# Calculated density of states near the Fermi level and layer spacing of sheets that contain sulfur

Calculations with LDA in SIESTA provided the density of states near the Fermi level and layer spacing of 10 sheets that contain sulfur, which are listed in the table below.

```
crystal        form  DOS within 0.2 eV of the Fermi level (states/eV per atom)  layer spacing (Å)
VS2        3 layers                                                       0.64               5.51
NbS2       4 layers                                                       0.57               5.90
ReMoS4     2 layers                                                       0.44               5.93
TiSeS      4 layers                                                       0.25               5.72
Cu2TeS     2 layers                                                       0.60               5.58
Nb2CS2     3 layers                                                       0.27               8.41
NbWS4      2 layers                                                       0.49               5.82
TiS2       4 layers                                                       0.21               5.47
TaS2       3 layers                                                       0.72               5.87
ReMo2SeS5  2 layers                                                       0.52               6.05
```

Of all entries, Nb2CS2 shows the largest layer spacing and TiS2 the smallest, with values of 8.41 Å and 5.47 Å. Knowing the density of states near the Fermi level of a crystal in this table gives no clear indication of its layer spacing. Of the crystals in the table, 3 contain niobium. Their mean layer spacing is 6.71 Å, against 5.73 Å for the others.